# Electron affinity and ionisation energy of films with (110) faces

For 9 films with (110) faces, the table gives electron affinity and ionisation energy. The values come from LDA calculations that I run in GPAW. I relaxed the crystal structures beforehand with PBEsol, a different method from the one behind these values.

```
crystal        crystal structure                     film  electron affinity (eV)  ionisation energy (eV)
SiGeO4(110)               I4_1md                    6.5 Å                     5.8                   8.774
HgS(110)                       –   12 Å, S at the surface                     5.3                   5.728
CdSe(110)            zinc blende                   17.2 Å                     5.0                   5.854
CdS(110)             zinc blende                   12.4 Å                     4.8                   6.175
AlP(110)             zinc blende                   15.5 Å                     4.8                   5.878
Hg5Te2S3(110)                  –  10 Å, Te at the surface                     4.7                   4.816
TiPtGe(110)         half-Heusler                   10.5 Å                     4.4                   4.540
GaAgTe2(110)               I-42d                    8.9 Å                     4.2                   5.376
SiGe(110)            zinc blende         17.7 Å, H-capped                     3.8                   4.521
```

The electron affinity is largest for SiGeO4(110), at 5.8 eV, and smallest for SiGe(110), at 3.8 eV. The electron affinity and the ionisation energy mostly go together. A larger electron affinity usually comes with a higher ionisation energy. HgS(110) and CdS(110) go against this: HgS(110) has the larger electron affinity (5.3 eV against 4.8 eV), yet its ionisation energy is lower, 5.728 eV against 6.175 eV.